# Distance to the site's neighbours and change in volume per atom of point defects in crystals that contain barium

Below are the distance to the site's neighbours and change in volume per atom of 11 point defects in crystals that contain barium, all computed with MACE-MPA-0+D3(BJ) using MACE 0.3.16.

| crystal | crystal structure | defect | mean distance to neighbours (Å) | change in volume (%) |
|---|---|---|---|---|
| BaO2 | I4/mmm | Si-doped, cell of 24 atoms | 1.632 | 3.8 |
| BaSi6N8 | Imm2 | 6.25% C | 1.755 | 0.7 |
| Ba3SrNb2O9 | P-3m1 | Ta-doped, cell of 30 atoms | 1.917 | -0.4 |
| Ba3HfTi2O9 | Amm2 | 5.56% N | 1.943 | 0.1 |
| Ba2SnO4 | I4/mmm | V-doped, cell of 35 atoms | 1.994 | -1.5 |
| BaSrZr2O6 | I-42m | Ta-doped, cell of 40 atoms | 2.022 | -1.0 |
| BaHgGeSe4 | Ama2 | B-doped, cell of 28 atoms | 2.075 | -2.1 |
| BaSrZrHfO6 | P4/mmm | In-doped, cell of 40 atoms | 2.137 | 0.4 |
| BaZrO3 | cubic perovskite | Bi-doped, cell of 40 atoms | 2.224 | 1.3 |
| BaSi2 | P4_332 | Ga-doped, cell of 24 atoms | 2.482 | 0.7 |
| BaO | NiAs type | 6.25% Br | 3.057 | 3.8 |

Of all entries, BaO with 6.25% Br has the largest distance to the site's neighbours (3.057 Å) and Si-doped BaO2 the smallest distance to the site's neighbours (1.632 Å). No clear trend connects distance to the site's neighbours with change in volume per atom in this table.